## Crystals of three elements: minimum optical phonon frequency, Young's modulus, density and maximum zone-centre phonon frequency without LO shift

The table holds the minimum optical phonon frequency, Young's modulus, density and maximum zone-centre phonon frequency without LO shift of 10 crystals of three elements. All values are my own calculations with PET-OMat-S, run in UPET 0.3.1.

| crystal | min. optical phonon at Γ (cm⁻¹) | Young's modulus (GPa) | density (g/cm³) | max. phonon at Γ, no LO shift (cm⁻¹) |
|---|---|---|---|---|
| HfNiF6 (Fm-3m) | 18.65 | 98 | 4.5 | 671 |
| ZrVSi4 (F222) | 151.49 | 247 | 4.8 | 431 |
| Mn3Co3Si2 (P-4m2) | 119.75 | 198 | 7.3 | 349 |
| Ni2HgSn (P-6m2) | 44.78 | 119 | 10.3 | 250 |
| CaScGa8 (C2/m) | 34.12 | 47 | 5.4 | 244 |
| Co3Ni3Mo2 (Pmmm) | 136.04 | 266 | 9.7 | 240 |
| Ni3Cu3Sb2 (Pmm2) | 89.48 | 103 | 9.2 | 228 |
| ZrFe2Sn2 (I4/mmm) | 77.60 | 86 | 7.7 | 225 |
| Cd2Ni3Sn2 (C2/m) | 69.35 | 83 | 8.4 | 221 |
| Lu3AsSe3 (R3m) | 43.40 | 68 | 8.2 | 190 |

- Co3Ni3Mo2 has the highest Young's modulus in the table, 266 GPa, and CaScGa8 the lowest, 47 GPa.
- There is a tendency for the Young's modulus to be higher in crystals whose minimum optical phonon frequency is higher, but it does not hold for every pair.
- Compare ZrFe2Sn2 with Ni2HgSn: the first has the higher minimum optical phonon frequency (77.60 cm⁻¹ against 44.78 cm⁻¹) and still the lower Young's modulus (86 GPa against 119 GPa).